Calculated mean nearest-neighbour distance and minimum direct gap, films that contain arsenic

The table lists mean nearest-neighbour distance and minimum direct gap for 19 films that contain arsenic. We compute all values with LDA in CP2K.

| crystal | crystal structure | film | mean nearest-neighbour distance (Å) | minimum direct gap (eV) |
|---|---|---|---|---|
| CdGeAs2(110) | I-42d | 16.8 Å | 2.451 | 0.591 |
| RbAsC2N2(100) | – | 9 Å, As at the surface | 1.569 | 2.491 |
| Al3AsP2(100) | Pmn2_1 | 9.9 Å | 2.342 | 1.121 |
| ZnGeAs2(110) | – | 8 Å, As at the surface | 2.382 | 0.868 |
| AlGa2As3(010) | Imm2 | 18.1 Å | 2.423 | 1.218 |
| Si15As2N18(0001) | – | 7 Å, As at the surface | 1.784 | 1.134 |
| In2AsP(11-20) | P3m1 | 6.3 Å | 2.536 | 1.328 |
| AlBBiAs(11-20) | R3m | 3.9 Å | 2.159 | 1.347 |
| Al2In2BAs5(010) | Cm | 4.0 Å | 2.270 | 1.594 |
| GaTlAsP(11-20) | R3m | 4.1 Å | 2.385 | 1.479 |
| NaAsF6(001) | – | 8 Å, F at the surface | 1.797 | 5.196 |
| Ga2BSb2As(100) | Imm2 | 4.0 Å | 2.206 | 1.018 |
| In3SbAsP(100) | Imm2 | 4.3 Å | 2.558 | 0.967 |
| NaAsBrF5(001) | – | 8 Å, Br at the surface | 1.889 | 2.762 |
| Al2InSbAs2(100) | Imm2 | 4.2 Å | 2.447 | 1.541 |
| BAs(110) | zinc blende | 6.8 Å | 2.002 | 1.594 |
| LaAs2(001) | P2_1/c | 10.2 Å | 2.657 | 0.292 |
| Al2GaAs2P(010) | Imm2 | 11.9 Å | 2.372 | 1.585 |
| CdAs(001) | Pbca | 8.0 Å | 2.526 | 0.770 |

The mean nearest-neighbour distance spans from 1.569 Å for RbAsC2N2(100) to 2.657 Å for LaAs2(001). The mean nearest-neighbour distance and the minimum direct gap tend to move in opposite directions: a larger mean nearest-neighbour distance usually comes with a smaller minimum direct gap. Not every pair follows the pattern. For Al2InSbAs2(100) and Ga2BSb2As(100), the mean nearest-neighbour distances are 2.447 Å and 2.206 Å, so Al2InSbAs2(100) has the larger mean nearest-neighbour distance, yet the minimum direct gaps are 1.541 eV and 1.018 eV, and the minimum direct gap of Al2InSbAs2(100) is the larger one. The mean nearest-neighbour distance hardly separates Si15As2N18(0001) (1.784 Å) from NaAsF6(001) (1.797 Å). The minimum direct gap does, with 1.134 eV against 5.196 eV.